Table of formation energy and volume per atom for crystals that contain bismuth

The table covers 9 crystals that contain bismuth. For each one it lists the formation energy and volume per atom, as calculated in VASP with PBE.

| crystal | structure | formation energy (eV/atom) | volume per atom (Å³) |
|---|---|---|---|
| KLi6BiO6 | R-3m | -1.718 | 11.0 |
| CuAg5Bi2 | Pmm2 | 0.084 | 20.5 |
| CuPdSnBi | Pmm2 | -0.158 | 21.5 |
| SrBiBrO2 | Cmcm | -1.984 | 22.2 |
| Tb4Ni3Bi8 | P-4m2 | -0.489 | 25.9 |
| InAg2BiSb2 | R3m | 0.052 | 27.4 |
| LuTa2BiSe8 | Cm | -0.665 | 29.2 |
| AlGaBiSb | R3m | -0.046 | 31.7 |
| BiSbTe3 | C2 | -0.072 | 35.8 |

If we sort the table by volume per atom, BiSbTe3 comes out on top with 35.8 Å³ and KLi6BiO6 at the bottom with 11.0 Å³. If you look for a link between formation energy and volume per atom in these data, you will not find a clear one. The mean volume per atom is 31.6 Å³ for the 3 crystals that contain antimony and 21.7 Å³ for all the others.

As a rule, volumes from PBE are slightly larger than measured, so the densities are slightly underestimated. Not every crystal in this list is necessarily one that can be made. Calculations like these do not decide that, and some of the crystals exist only on paper.